### Crystals that contain tantalum: elastic constant C13, minimum optical phonon frequency and elastic constant C33

We calculated the elastic constant C13, minimum optical phonon frequency and elastic constant C33 of 13 crystals that contain tantalum with MACE-MPA-0. The calculations used MACE 0.3.16. The table gives the results. Unlike the other columns, the mean atomic mass needs no calculation. The formula gives it.

```
crystal	C13 (GPa)	mean atomic mass (u)	min. optical phonon at Γ (cm⁻¹)	C33 (GPa)
TaNbSi2 (R-3m)	82.4	82.5	125	178.62
TaAlSiC (R3m)	77.3	62.0	109	230.30
ZrTi3TaN5 (I4mm)	151.8	48.6	85	411.95
HfTaNb2C3 (R3m)	152.3	83.0	72	359.38
Hf2Ta3Nb2C7 (I4mm)	152.7	83.6	70	686.97
TaNbTe8 (P422)	16.6	129.5	65	77.56
Hf2TaAlO8 (I-4)	103.2	57.7	60	314.74
Ta2Ag3 (I4/mmm)	103.7	137.1	52	156.71
TaMoN2 (P-6)	182.7	76.2	44	429.84
Ta3Te4 (P6_3/m)	50.4	150.5	40	125.11
Ta4BrN (P4mm)	42.5	136.3	32	153.59
LiTaSe3 (R3c)	25.9	85.0	29	73.67
TaNb2VN4 (R-3m)	251.5	59.2	-51	361.05
```

TaNb2VN4 has the highest elastic constant C13, 251.5 GPa. TaNbTe8 has the lowest elastic constant C13, 16.6 GPa. A trend links the two properties. When the elastic constant C33 is higher, the elastic constant C13 is usually higher as well. TaAlSiC and Ta2Ag3 go against this trend. The elastic constant C33 of TaAlSiC is higher (230.30 GPa against 156.71 GPa). Yet its elastic constant C13 is lower: 77.3 GPa against 103.7 GPa. For the 4 crystals that contain nitrogen, the elastic constant C13 averages 157.1 GPa. The remaining crystals average 84.9 GPa.

The table lists phonon frequencies. A negative value stands for an imaginary frequency. Such a mode shows that the structure is unstable in this form.